### Computed formation energy, volume per atom and density for crystals that contain nitrogen

For 8 crystals that contain nitrogen, we calculated the formation energy, volume per atom and density with LDA in VASP 6.6.1, and the results are collected in the table below.

```
crystal          formation energy (eV/atom)  volume per atom (Å³)  density (g/cm³)
TaMoN (P4/nmm)                       -1.053                 11.98             13.4
ZrSi5N8 (Pm)                         -1.376                 11.30              3.6
Ti3CN2 (P-3m1)                       -1.776                  9.33              5.4
ScAl2N3 (Cm)                         -1.761                 11.33              3.4
Y6GaInN8 (C2/m)                      -1.586                 13.17              6.5
ZnSnN2 (Pca2_1)                      -0.171                 13.17              6.7
AlGa2SbN4 (Pm)                       -0.543                 12.16              5.9
Sc4GaN5 (R-3m)                       -1.915                 10.56              5.0
```

Similar formation energies do not guarantee similar volumes per atom: Ti3CN2 and ScAl2N3 have formation energies of -1.776 eV/atom and -1.761 eV/atom but volumes per atom of 9.33 Å³ and 11.33 Å³. A higher formation energy is, for most entries, accompanied by a larger volume per atom. One departure from this trend involves TaMoN and Y6GaInN8: although the formation energy of TaMoN is higher (-1.053 eV/atom versus -1.586 eV/atom), its volume per atom, 11.98 Å³, is smaller than that of Y6GaInN8, 13.17 Å³.